### Calculated defect formation energy and outward shift of the neighbours of point defects in crystals that contain lanthanum

The table lists the defect formation energy and outward shift of the neighbours of 13 point defects in crystals that contain lanthanum. We calculate all values with MACE-MPA-0 in MACE.

\begin{tabular}{lrrrr}
\hline
crystal & crystal structure & defect & defect formation energy (eV) & mean outward shift of neighbours (Å) \\
\hline
LaCrAsS & P4/nmm & La vacancy, cell of 31 atoms & 5.563 & -0.07 \\
LaBN2 & P-1 & B vacancy (site 1 of 3), cell of 23 atoms & 5.099 & -0.06 \\
La2Sn2O7 & Fd-3m & O vacancy (next to 4 La), cell of 43 atoms & 6.623 & 0.04 \\
Ba2LaTlCu2O7 & Pmm2 & O vacancy (site 4 of 4), cell of 25 atoms & 2.250 & 0.04 \\
LaC2 & I4/mmm & La vacancy, cell of 23 atoms & 5.002 & 0.05 \\
LaGdO3 & P3m1 & La-on-Gd antisite, +1\% biaxial strain in the (0001) plane, cell of 30 atoms & -0.136 & 0.05 \\
LaAlGe & I4\_1md & Ge-on-Al antisite, cell of 30 atoms & 0.060 & 0.06 \\
La3YO6 & P3m1 & O vacancy (site 2 of 6), cell of 29 atoms & 5.729 & 0.11 \\
La2O3 & C2/m & O vacancy (4-fold site), −2.4\% biaxial strain in the (10-10) plane, cell of 29 atoms & 5.961 & 0.11 \\
LaCoSi & P4/nmm & Si-on-Co antisite, cell of 24 atoms & 0.886 & 0.12 \\
LaYAl2O6 & R32 & Al vacancy, cell of 39 atoms & 11.168 & 0.15 \\
La2ReO5 & P4/n & O vacancy (site 3 of 4), cell of 31 atoms & 4.512 & 0.19 \\
Ba2LaTaO6 & R-3 & O vacancy, cell of 39 atoms & 6.066 & 0.20 \\
\hline
\end{tabular}

The largest outward shift of the neighbours belongs to the O vacancy in Ba2LaTaO6 (0.20 Å) and the smallest outward shift of the neighbours to the La vacancy in LaCrAsS (-0.07 Å). The defect formation energy and the outward shift of the neighbours show no clear relation in this table. For the 8 entries that contain oxygen, the average outward shift of the neighbours comes to 0.11 Å, while the remaining entries average 0.02 Å. The B vacancy in LaBN2 and the La vacancy in LaC2 have nearly the same defect formation energy (5.099 eV and 5.002 eV) but clearly different outward shift of the neighbours (-0.06 Å and 0.05 Å).